# Change in volume per atom and density of states near the Fermi level of point defects in crystals that contain nickel

For 19 point defects in crystals that contain nickel, the table reports change in volume per atom and density of states near the Fermi level as obtained from calculations with PBEsol. These calculations were carried out in VASP 6.6.1.

| crystal | crystal structure | defect | change in volume (%) | DOS within 0.4 eV of the Fermi level (states/eV per atom) |
|---|---|---|---|---|
| CoNiSi4 | Pmmn | Zn-doped, cell of 24 atoms | 3.831 | 0.267 |
| NiS | NiAs type | 5.56% Cu | 0.690 | 0.698 |
| NiWP | P-62m | As-doped, cell of 27 atoms | 1.154 | 0.591 |
| FeNi3 | Cmmm | 16.7% Cu | 1.060 | 1.014 |
| AlNi | CsCl type | Ti-doped, cell of 32 atoms | 2.522 | 0.550 |
| Al5Ni3 | P4/mmm | 8.33% Au | 2.277 | 0.354 |
| Al3Ni2Pt | Cmmm | 8.33% Ga | 0.074 | 0.382 |
| CoNi2PtSi4 | Pm | 6.25% Ga | 0.625 | 0.298 |
| TaCo3Ni3Mo | Amm2 | V-doped, cell of 32 atoms | −1.143 | 0.811 |
| CoNiPd2 | Pmm2 | 25% Fe | 0.479 | 1.144 |
| Co2NiAg | P3m1 | 12.5% Cu | 0.496 | 1.052 |
| Ni3Ge | Cu3Au type | 12.5% Ga | 0.024 | 0.780 |
| Zn4Ni3Cu | I4/mmm | 16.7% Ag, +1.6% biaxial strain in the (001) plane | 3.240 | 0.411 |
| MnNi6Pd | P4/mmm | 16.7% Zn | 2.600 | 1.277 |
| NbAl5Ni2 | I4/mmm | Co-doped, cell of 32 atoms | −0.228 | 0.325 |
| Ni2PtIrSi4 | Pm | 25% Ge | 2.424 | 0.318 |
| AlGaNi2 | Heusler | Zn-doped, cell of 32 atoms | −0.047 | 0.462 |
| CoNi2Si6 | P-3m1 | As-doped, cell of 36 atoms | 1.231 | 0.234 |
| Li2InNi | F-43m | 25% Co | −0.012 | 0.523 |

Within this table, the change in volume per atom and the density of states near the Fermi level show no evident correlation. Across the table, the change in volume per atom is largest for Zn-doped CoNiSi4 and smallest for V-doped TaCo3Ni3Mo. The two values are 3.831 % and −1.143 %.